**Calculated estimated Vickers hardness, formation energy and minimum optical phonon frequency of crystals of space group Imm2 that contain arsenic**

This section reports calculated estimated Vickers hardness, formation energy and minimum optical phonon frequency for 10 crystals of space group Imm2 that contain arsenic. All values were obtained with MACE-MPA-0 as implemented in MACE 0.3.16.

| crystal | estimated Vickers hardness (GPa) | formation energy (eV/atom) | min. optical phonon at Γ (cm⁻¹) |
|---|---|---|---|
| Al3Ga2AsN4 | 9.9 | −0.783 | 87.09 |
| GaIn2AsN2 | 5.0 | −0.063 | 86.38 |
| Al2In3As5 | 3.8 | −0.327 | 44.68 |
| GaIn4AsP4 | 4.3 | −0.257 | 50.59 |
| Ga5AsP4 | 6.4 | −0.417 | 74.38 |
| AlGa4As5 | 5.1 | −0.380 | 58.25 |
| Al3Ga2AsP4 | 6.4 | −0.521 | 79.78 |
| Ga7AsP6 | 6.3 | −0.421 | 58.64 |
| Al3In2Sb4As | 3.4 | −0.172 | 39.29 |
| In3As2P | 3.6 | −0.246 | 59.19 |

The highest formation energy in the table belongs to GaIn2AsN2 (−0.063 eV/atom), the lowest to Al3Ga2AsN4 (−0.783 eV/atom). There is a general tendency for the estimated Vickers hardness to be lower in crystals with a higher formation energy. The tendency does not hold for GaIn2AsN2 and Al2In3As5: with −0.063 eV/atom the formation energy of GaIn2AsN2 is higher than the −0.327 eV/atom of Al2In3As5, while the estimated Vickers hardness of GaIn2AsN2, 5.0 GPa, is higher than that of Al2In3As5, 3.8 GPa. Among the crystals in the table, 5 contain indium. Their mean formation energy is −0.213 eV/atom, while that of the rest is −0.504 eV/atom.